Each row of the table is one of 11 films with (100) faces. The columns hold ionisation energy and minimum direct gap. These were obtained from calculations with r2SCAN in the unnamed plane-wave code. The structures used here come from a prior relaxation with PBEsol.

| crystal | crystal structure | film | ionisation energy (eV) | minimum direct gap (eV) |
|---|---|---|---|---|
| CuBiTeO(100) | P4/nmm | 8.0 Å | 3.859 | 0.5 |
| Si2Ge4Sn3C(100) | Imm2 | 4.0 Å | 4.806 | 0.5 |
| Y2O3(100) | C2/m | 11.3 Å | 5.362 | 4.1 |
| HfSiO4(100) | Pmn2_1 | 4.5 Å | 6.716 | 3.6 |
| AlGaAg2As2I2(100) | C2 | 15.3 Å | 5.018 | 1.1 |
| Bi2SeO2(100) | I4/mmm | 3.9 Å | 5.134 | 1.9 |
| Cs2NF(100) | Imm2 | 7.4 Å | 4.285 | 1.0 |
| ZrSe2(100) | P2_1/c | 19.2 Å | 5.810 | 0.5 |
| Ga3In2As5(100) | I-4m2 | 8.2 Å | 5.089 | 1.3 |
| MgZn4O5(100) | I-4 | 7.2 Å | 6.196 | 1.8 |
| AlGa2InO6(100) | – | 13 Å, Al at the surface | 6.854 | 2.6 |

The mean minimum direct gap is 2.4 eV for the 6 crystals that contain oxygen and 0.9 eV for all others. As a rule, the minimum direct gap is larger in crystals whose ionisation energy is higher. The tendency does not hold for every pair. For ZrSe2(100), the ionisation energy is higher than for AlGaAg2As2I2(100) (5.810 eV and 5.018 eV), but the minimum direct gap is smaller (0.5 eV and 1.1 eV).